Below are 11 arsenic-doped crystals that contain silicon. Their change in volume per atom and distance to the site's neighbours come from r2SCAN calculations carried out in the unnamed plane-wave code.

```
crystal	crystal structure	defect	change in volume (%)	mean distance to neighbours (Å)
Si3GeSn2C4	R3m	As-doped, cell of 30 atoms	4.61	2.500
FeSi	CsCl type	As-doped, cell of 32 atoms	1.58	2.391
Cu2SiS3	Cmc2_1	As-doped, cell of 36 atoms	1.01	2.314
Ti3WSi2Ge2	Pm	As-doped, cell of 32 atoms	0.64	2.849
Si14GeC	P-42m	As-doped, cell of 32 atoms	0.55	2.226
HfTiSi2	Pmn2_1	As-doped, cell of 32 atoms	0.39	2.663
Si4GeC2	R3m	As-doped, cell of 42 atoms	0.37	2.313
ZrTi3Si4	Cmc2_1	As-doped, cell of 32 atoms	0.36	2.631
Si	C2/m	As-doped, cell of 32 atoms	0.31	2.468
V3Si	Pm-3n	As-doped, cell of 32 atoms	0.27	2.643
Si9Ge5	R3m	As-doped, cell of 42 atoms	0.02	2.450
```

Sorting the crystals by change in volume per atom gives no clear pattern in their distance to the site's neighbours. Averaged over the 3 crystals that contain carbon, the change in volume per atom is 1.84 %. For the remaining crystals the mean is 0.57 %.